Crystals that contain palladium, calculated electron–phonon coupling constant, bulk modulus and basal-plane phonon-limited resistivity at 300 K

Values of electron–phonon coupling constant, bulk modulus and basal-plane phonon-limited resistivity at 300 K for 8 crystals that contain palladium follow. They were calculated with r2SCAN in the unnamed code.

```
crystal   structure  electron–phonon coupling λ  bulk modulus (GPa)  basal-plane phonon-limited resistivity at 300 K (μΩ cm)
PdPtGe        I-4m2                         0.3               175.5                                                      7.8
AuPd         P4/mmm                         0.1               170.2                                                      2.6
InPd      CsCl type                         0.5               132.2                                                     10.3
InAuPd2       P-3m1                         0.3               127.3                                                     10.2
PdSb      NiAs type                         0.5               115.4                                                     14.1
PdTe      NiAs type                         0.7               104.4                                                     32.4
InAuPdSn       P3m1                         0.7               100.9                                                     11.9
SrPdGe3        I4mm                         0.5                79.8                                                     18.1
```

Of all entries, PdPtGe has the highest bulk modulus and SrPdGe3 the lowest bulk modulus, at 175.5 GPa and 79.8 GPa. On the whole, the bulk modulus is lower where the basal-plane phonon-limited resistivity at 300 K is higher. PdPtGe is an exception: its basal-plane phonon-limited resistivity at 300 K is higher than that of AuPd (7.8 μΩ cm against 2.6 μΩ cm), yet its bulk modulus is higher (175.5 GPa against 170.2 GPa).